The distance to the site's neighbours, change in volume per atom and substitution energy of 8 point defects in crystals that contain cobalt were calculated with UPET 0.3.1 at the PET-OMat-S level and are collected in the table.

| crystal | crystal structure | defect | mean distance to neighbours (Å) | change in volume (%) | substitution energy (eV) |
|---|---|---|---|---|---|
| TiAlCo4 | F-43m | Pb-doped, cell of 24 atoms | 2.87 | 2.786 | 2.02 |
| CoPdSi | P-62m | Al-doped, cell of 27 atoms | 2.44 | 0.860 | 0.81 |
| Co3NiSi8 | Pmmm | As-doped, cell of 24 atoms | 2.35 | 1.457 | 0.79 |
| TaCo2 | cubic Laves | Pd-doped, cell of 24 atoms | 2.46 | 1.891 | 0.36 |
| Ti3CoCuRu | P4mm | Sc-doped, cell of 24 atoms | 2.85 | 1.143 | 0.20 |
| CoRh | R-3m | Cu-doped, cell of 32 atoms | 2.65 | 0.158 | 0.06 |
| V3Co | Pm-3n | Fe-doped, cell of 32 atoms | 2.59 | -0.012 | 0.00 |
| Co3W | P6_3/mmc | Ti-doped, cell of 24 atoms | 2.55 | -0.105 | -0.90 |

In most cases a crystal with a higher substitution energy also has a larger change in volume per atom. Not every pair fits. Al-doped CoPdSi has a substitution energy of 0.81 eV and Pd-doped TaCo2 one of 0.36 eV, yet the change in volume per atom of Al-doped CoPdSi (0.860 %) is smaller than that of Pd-doped TaCo2 (1.891 %). Of these crystals, Pb-doped TiAlCo4 has the highest substitution energy, at 2.02 eV, whilst Ti-doped Co3W has the lowest substitution energy, at -0.90 eV.

Defect energies refer to neutral defects, with atoms exchanged with the pure elements.